Here 7 crystals of three elements are listed with degree of spin polarisation near the Fermi level and density of states near the Fermi level. These values were calculated in VASP with r2SCAN. Relaxation of the structures was done separately, with PBE. No calculation enters the mean atomic mass. It is fixed by the composition.

```
crystal  structure  degree of spin polarisation (%)  DOS within 0.2 eV of the Fermi level (states/eV per atom)  mean atomic mass (u)
CoCuRu        Imm2                             2.00                                                      0.886                  74.5
Mn2PbSb      P-6m2                            15.76                                                      0.370                 109.7
Cr6CoCu      P-6m2                            21.58                                                      1.264                  54.3
NbCo6W       P-6m2                            26.07                                                      0.455                  78.8
CoRuSi2       P2_1                            37.07                                                      0.072                  54.0
HfCo3P2     P6/mmm                            50.98                                                      0.653                  69.5
MoGeO4        Cmmm                            65.74                                                      0.229                  38.8
```

The degree of spin polarisation near the Fermi level is highest for MoGeO4 (65.74 %). It is lowest for CoCuRu (2.00 %). The table shows a tendency. As the mean atomic mass grows, the degree of spin polarisation near the Fermi level mostly falls. The tendency fails for Mn2PbSb and CoCuRu. The mean atomic mass is 109.7 u for Mn2PbSb and 74.5 u for CoCuRu. The degree of spin polarisation near the Fermi level is 15.76 % for Mn2PbSb and 2.00 % for CoCuRu, so that of Mn2PbSb is higher.